### Results for crystals of space group P-3m1 that contain lead: elastic constant C12 and formation energy

UPET was used to calculate elastic constant C12 and formation energy at the PET-OMat-S level for 8 crystals of space group P-3m1 that contain lead, and the table reports the values obtained. The column for mean atomic mass is derived from the composition alone. Synthesizability is outside the scope of these calculations, and some of the crystals exist only on paper.

```
crystal     C12 (GPa)  formation energy (eV/atom)  mean atomic mass (u)
BaPb2S3          26.7                      -1.049                   108
Sn2PbSe2S        28.0                      -0.471                   106
MgPb2SeS2        36.3                      -0.778                    97
HgPb2Se3         37.1                      -0.169                   142
Ag2Pb3           41.1                       0.087                   167
ZnPb2TeSe2       58.1                      -0.401                   128
TlIr2Pb2         86.8                       0.354                   201
Ta4V6SiPb       126.7                      -0.081                   105
```

Elastic constant C12 ranges from 26.7 GPa for BaPb2S3 to 126.7 GPa for Ta4V6SiPb. The data show a tendency for a higher formation energy to go with a higher elastic constant C12. Sn2PbSe2S and MgPb2SeS2 deviate from this tendency. Sn2PbSe2S has the higher formation energy of the two (-0.471 eV/atom against -0.778 eV/atom), yet its elastic constant C12 is lower than that of MgPb2SeS2 (28.0 GPa against 36.3 GPa). Mean elastic constant C12: 30.3 GPa for the 3 crystals that contain sulfur, 70.0 GPa for the remaining crystals.